Density, lattice parameter a and formation energy of crystals of space group Cmme that contain oxygen, a worked exercise

Consider the following 9 crystals of space group Cmme that contain oxygen. Their density, lattice parameter a and formation energy were calculated using the unnamed plane-wave code at the r2SCAN level, and the results are given in the table.

| crystal | density (g/cm³) | a (Å) | formation energy (eV/atom) |
|---|---|---|---|
| NaAuO | 7.1 | 6.97 | −0.829 |
| AgAuO | 10.0 | 6.49 | −0.122 |
| InAg3O2 | 7.0 | 6.18 | −0.244 |
| InAu3O2 | 10.8 | 6.16 | −0.130 |
| InAuO | 8.9 | 6.15 | −0.346 |
| CuAgO | 6.9 | 5.99 | −0.356 |
| InCu3O2 | 6.2 | 5.88 | −0.483 |
| InCuO | 6.0 | 5.86 | −0.541 |
| Li3InO2 | 3.3 | 5.71 | −1.318 |

As a general tendency, where the lattice parameter a is larger, the density is higher too. Compare NaAuO with InAu3O2: NaAuO has the larger lattice parameter a, 6.97 Å as against 6.16 Å, and yet its density (7.1 g/cm³) is lower than that of InAu3O2 (10.8 g/cm³). A further case runs against the trend. For InAg3O2 the lattice parameter a is 6.18 Å and for InAuO it is 6.15 Å, so InAg3O2 has the larger lattice parameter a. Even so, the density of InAg3O2, 7.0 g/cm³, is lower than the 8.9 g/cm³ of InAuO.